### Calculated gap between filled and empty levels and maximum atomic spin moment of point defects in crystals that contain nitrogen

For 14 point defects in crystals that contain nitrogen, the gap between filled and empty levels and maximum atomic spin moment were calculated with TPSS using VASP. The results are tabulated below. Structure relaxation had been done earlier with PBEsol.

| crystal | crystal structure | defect | gap between filled and empty levels (eV) | max. spin moment of an atom (μB) |
|---|---|---|---|---|
| AlBN2 | Pmc2_1 | 25% Hg | 0.00 | 0.238 |
| Sn3N4 | Fd-3m | In-doped, cell of 28 atoms | 0.00 | 0.095 |
| Sc2Al3InN6 | P31m | Ge-doped, cell of 36 atoms | 0.00 | 0.276 |
| InAlN2 | P3m1 | Al vacancy, cell of 35 atoms | 0.00 | 0.456 |
| SiGeSnN4 | Cc | Nb-doped, cell of 28 atoms | 0.00 | 0.533 |
| AlN | rock salt | Sn-doped, cell of 54 atoms | 0.06 | 0.328 |
| Si3N4 | I-43d | Si vacancy, cell of 27 atoms | 0.08 | 0.463 |
| GaAlN2 | Cm | Ga vacancy (site 2 of 3), cell of 23 atoms | 0.12 | 0.514 |
| Si2GeN4 | P2_1/m | S-doped, cell of 28 atoms | 0.13 | 0.088 |
| BN | Cmc2_1 | Si-doped, +1.6% biaxial strain in the (11-20) plane, cell of 32 atoms | 0.21 | 0.181 |
| AlB3N4 | Amm2 | B vacancy (site 1 of 2), cell of 47 atoms | 0.38 | 0.493 |
| ScGaInN3 | Imm2 | Sc vacancy, −2.4% biaxial strain in the (001) plane, cell of 29 atoms | 0.46 | 0.509 |
| Si3Ge3N8 | C2 | N vacancy (site 3 of 4), cell of 27 atoms | 0.47 | 0.212 |
| Ge3N4 | P6_3/m | N interstitial, cell of 29 atoms | 0.63 | 0.323 |

The maximum atomic spin moment hardly differed between Sn-doped AlN (0.328 μB) and the N interstitial in Ge3N4 (0.323 μB), while the gap between filled and empty levels did: 0.06 eV against 0.63 eV. No clear relation between the maximum atomic spin moment and the gap between filled and empty levels appeared in this table.